This table gives distance to the site's neighbours and change in volume per atom for 13 point defects in crystals that contain germanium. None of these values are measured. They come from GFN1-xTB calculations carried out in tblite.

| crystal | crystal structure | defect | mean distance to neighbours (Å) | change in volume (%) |
|---|---|---|---|---|
| SiGe | zinc blende | Ga-doped, cell of 32 atoms | 2.5390 | 0.79 |
| Ge7SnC4 | P3m1 | 8.33% P | 2.4974 | 3.37 |
| Si2GeN4 | Imma | Bi-doped, cell of 28 atoms | 2.2452 | 4.24 |
| GeSn | zinc blende | 25% As | 2.6690 | 1.24 |
| Ge2Sn | P-3m1 | P-doped, cell of 24 atoms | 2.5465 | -0.24 |
| Si4Ge3Sn | Pmm2 | 12.5% P, +4.5% biaxial strain in the (010) plane | 2.5544 | -0.64 |
| Si5Ge2 | Imma | 25% C | 2.1715 | -7.48 |
| Ge3Sn | P3m1 | 25% P | 2.4817 | -3.02 |
| Si2GeSn | P-4m2 | Bi-doped, +2% biaxial strain in the (001) plane, cell of 32 atoms | 2.6646 | 0.32 |
| Si3Ge5Sn2 | I-4m2 | Sb-doped, cell of 30 atoms | 2.6463 | 1.57 |
| Si3Ge4Sn | Cm | 16.7% Ga | 2.5270 | 1.62 |
| SiGe2Sn | P3m1 | 12.5% As, +2% biaxial strain in the (0001) plane | 2.6606 | -3.93 |
| Ge | diamond | 1.85% As | 2.5769 | 0.16 |

For this set of crystals, the change in volume per atom does not follow the distance to the site's neighbours in any obvious way. With distances to the site's neighbours of 2.6690 Å and 2.6606 Å, GeSn with 25% As and SiGe2Sn with 12.5% As are hardly different in this respect. Their changes in volume per atom, 1.24 % and -3.93 %, are clearly apart. If we separate out the 9 crystals that contain tin, their mean distance to the site's neighbours comes to 2.5831 Å, against 2.3832 Å for the rest.